## Table of Fermi velocity, lattice parameter a, electron mean free path at 300 K and electron–phonon coupling constant for crystals with the Heusler structure

I ran r2SCAN calculations in the unnamed code for 11 crystals with the Heusler structure, and the table collects the resulting Fermi velocity, lattice parameter a, electron mean free path at 300 K and electron–phonon coupling constant.

| crystal | mean Fermi velocity (×10⁵ m/s) | a (Å) | electron mean free path at 300 K (nm) | electron–phonon coupling λ |
|---|---|---|---|---|
| TaNbW2 | 6.8 | 6.4535 | 11.9 | 0.4 |
| Al2NiPt | 8.3 | 5.9493 | 13.5 | 0.6 |
| Al2RhRu | 8.9 | 5.9514 | 42.0 | 0.1 |
| Al2CuIr | 8.5 | 5.9723 | 9.8 | 0.6 |
| IrWGe2 | 5.1 | 6.1551 | 3.9 | 0.9 |
| AlGaCo2 | 2.9 | 5.6648 | 52.8 | 0.1 |
| Al2CoIr | 3.4 | 5.8439 | 74.8 | 0.1 |
| Li2TiAl | 3.5 | 6.1718 | 3.1 | 0.5 |
| Al2RhIr | 4.6 | 5.9722 | 61.3 | 0.2 |
| Al2NiCu | 10.6 | 5.8091 | 22.2 | 0.2 |
| MgScZn2 | 7.7 | 6.5370 | 13.1 | 0.3 |

In most cases, a crystal whose electron mean free path at 300 K is longer has an electron–phonon coupling constant that is smaller. Al2NiPt goes against this. Its electron mean free path at 300 K is longer than that of TaNbW2 (13.5 nm against 11.9 nm), yet its electron–phonon coupling constant is larger (0.6 against 0.4).

Likewise, Al2RhIr has a longer electron mean free path at 300 K than Al2RhRu (61.3 nm and 42.0 nm), while the electron–phonon coupling constant of Al2RhIr, 0.2, is larger than the 0.1 found for Al2RhRu. Among the crystals, 8 contain aluminium. Their average electron–phonon coupling constant is 0.3, against 0.5 for the rest of the table.